**Data set: density of states near the Fermi level and net spin moment per atom of crystals that contain barium**

This data set lists the density of states near the Fermi level and net spin moment per atom of 6 crystals that contain barium. All values were calculated with HSE06 in the unnamed code. Geometry relaxation was done separately with PBEsol, and the resulting structures were used as they stood.

| crystal | structure | DOS within 0.2 eV of the Fermi level (states/eV per atom) | net moment per atom (μB) |
|---|---|---|---|
| BaMn2In2 | I4/mmm | 0.6 | 0.0 |
| BaMn2Sn2 | I4/mmm | 0.1 | 0.0 |
| Ba2FePbO6 | Fm-3m | 0.1 | 0.4 |
| BaMn2Pb2 | I4/mmm | 0.2 | 0.0 |
| Ba2TiMnSe6 | P-3m1 | 0.1 | 0.3 |
| Ba2MnCu2Se2O2 | I4/mmm | 0.0 | 0.6 |

There is a broad tendency for a larger net spin moment per atom to go with a lower density of states near the Fermi level. The highest density of states near the Fermi level in the table belongs to BaMn2In2 (0.6 states/eV per atom), and the lowest to Ba2MnCu2Se2O2 (0.0 states/eV per atom).